The table below lists the mean nearest-neighbour distance, electron affinity and ionisation energy of 14 films with (0001) faces. All values were calculated with PBEsol in GPAW.

| crystal | crystal structure | film | mean nearest-neighbour distance (Å) | electron affinity (eV) | ionisation energy (eV) |
|---|---|---|---|---|---|
| CO2(0001) | – | 8 Å, O at the surface | 1.33 | 3.8 | 9.2 |
| GaAs(0001) | R-3m | 6.7 Å | 2.40 | 3.9 | 4.5 |
| Si3F(0001) | – | 10 Å, H-capped, F at the surface | 1.98 | 5.8 | 6.4 |
| Ge15P2N18(0001) | – | 8 Å, P at the surface | 1.84 | 4.8 | 5.8 |
| TiZnO3(0001) | R-3 | 18.4 Å | 1.90 | 3.4 | 6.5 |
| Li3Bi(0001) | P6_3/mmc | 4.2 Å | 2.67 | 2.1 | 3.0 |
| LuF3(0001) | P-3c1 | 10.3 Å | 2.24 | 1.9 | 8.8 |
| Si4F(0001) | – | 13 Å, H-capped, F at the surface | 2.06 | 5.9 | 6.4 |
| Bi(0001) | R-3m | 3.9 Å | 3.07 | 4.2 | 4.7 |
| Ge4Br(0001) | – | 13 Å, H-capped, Br at the surface | 2.40 | 5.3 | 5.4 |
| Rh2O3(0001) | R-3c | 9.2 Å | 1.97 | 4.6 | 5.0 |
| Sc2O3(0001) | R-3c | 9.4 Å | 2.02 | 4.0 | 8.1 |
| SnO2(0001) | P3_121 | 6.3 Å | 1.97 | 6.4 | 7.8 |
| InMo3Te3(0001) | P6_3/m | 9.1 Å | 2.74 | 4.4 | 4.5 |

No evident connection between the mean nearest-neighbour distance and the electron affinity can be discerned in these data. The values of the electron affinity span the interval between 1.9 eV, found for LuF3(0001), and 6.4 eV, found for SnO2(0001).